### Computed Young's modulus, density and maximum zone-centre phonon frequency without LO shift for crystals that contain silicon

The following table holds Young's modulus, density and maximum zone-centre phonon frequency without LO shift of 11 crystals that contain silicon, as computed with PET-OMat-S in UPET 0.3.1. We take the mean atomic mass from the formula, not from the calculations.

```
crystal	mean atomic mass (u)	Young's modulus (GPa)	density (g/cm³)	max. phonon at Γ, no LO shift (cm⁻¹)
TiNiSi4 (F222)	36.5	106.27	4.546	438.36
CoNi2RuSi8 (Cm)	41.8	113.90	5.087	372.11
Ni6Si5Ge (Pmm2)	47.1	141.65	6.601	409.96
ZrTiSi2 (Pmc2_1)	48.8	216.86	4.927	415.62
TiMoSi2 (Pmn2_1)	50.0	235.63	5.719	426.26
Sr2ZnPdSi6 (Cm)	51.6	89.81	4.451	335.31
Si4Ge7Sn (Cm)	61.6	108.18	4.353	438.06
HfTi2WSi4 (Pm)	71.3	239.76	7.769	443.86
SrSi2Sn2 (P-3m1)	76.2	54.83	4.670	286.39
PdIrSi2 (Pmc2_1)	88.7	208.48	9.980	411.21
NiPtIr2Si4 (Amm2)	93.8	188.80	11.499	414.80
```

HfTi2WSi4 has the highest Young's modulus in the table, at 239.76 GPa, and SrSi2Sn2 the lowest, at 54.83 GPa. We see a general tendency for a higher density to go with a higher Young's modulus.

Not every pair follows the pattern. For Ni6Si5Ge and ZrTiSi2, the densities are 6.601 g/cm³ and 4.927 g/cm³, so Ni6Si5Ge has the higher density, yet the Young's moduli are 141.65 GPa and 216.86 GPa, and the Young's modulus of Ni6Si5Ge is the lower one. The 4 crystals that contain titanium have a mean Young's modulus of 199.63 GPa. The others average 129.38 GPa.